### Crystals that contain germanium and their minimum direct gaps

We ran LDA calculations in FLEUR on 8 crystals that contain germanium, and what you see in the table are the resulting minimum direct gaps. Before these calculations, the crystal structures had already been relaxed with PBE. The mean atomic mass column is just worked out from the formula of each crystal.

| crystal | structure | minimum direct gap (eV) | mean atomic mass (u) |
|---|---|---|---|
| GePb3Te4 | P4/mmm | 0.562 | 150.58 |
| TiGe | zinc blende | 0.208 | 60.25 |
| HfGeO4 | Pmmn | 1.639 | 52.52 |
| Ge2SnN4 | Imma | 0.450 | 45.71 |
| ZnGeN2 | Pna2_1 | 1.680 | 41.51 |
| GeSiC2 | P-4m2 | 1.818 | 31.18 |
| SiGeO4 | P-42_1m | 2.574 | 27.45 |
| Mg3GeO4 | Cmmm | 2.248 | 26.19 |

Now compare mean atomic mass with minimum direct gap: crystals with a higher mean atomic mass mostly have a smaller minimum direct gap. Against the trend, GePb3Te4 has a higher mean atomic mass than TiGe, 150.58 u against 60.25 u, and a minimum direct gap that is larger, 0.562 eV against 0.208 eV. Take the 3 crystals that contain oxygen. Their mean minimum direct gap is 2.154 eV. For the remaining crystals it's 0.944 eV.